Here we look at 12 crystals that contain niobium. For each one, the table gives the mean nearest-neighbour distance and formation energy, calculated with r2SCAN using VASP.

```
crystal      structure  mean nearest-neighbour distance (Å)  formation energy (eV/atom)
Nb6SnPb           Pm-3                                2.702                      -0.100
NbAlRhW           P4mm                                2.690                      -0.302
Ta3Nb3AlPt          R3                                2.651                      -0.343
NbAs2             C2/m                                2.609                      -0.620
TiTa2NbGe4       I-4m2                                2.598                      -0.154
TiNbMo2Si4        Pmm2                                2.596                      -0.297
TaNbMo2As8          Pm                                2.579                      -0.417
NbWC2             Pmm2                                2.211                      -0.213
Sr3HfTaNbO9       Amm2                                2.182                      -3.333
SrNbO3            R-3c                                2.155                      -3.145
LaNbO4            Cmmm                                2.051                      -3.203
Ti2NbVO8          Cmm2                                1.949                      -3.091
```

- The largest mean nearest-neighbour distance belongs to Nb6SnPb (2.702 Å), and the smallest to Ti2NbVO8 (1.949 Å).
- There is a tendency here: a larger mean nearest-neighbour distance usually goes along with a higher formation energy.
- NbAs2 and NbWC2 go against this. With 2.609 Å, NbAs2 has the larger mean nearest-neighbour distance (for NbWC2 it is 2.211 Å), but the formation energy of NbAs2, -0.620 eV/atom, is lower than that of NbWC2, -0.213 eV/atom.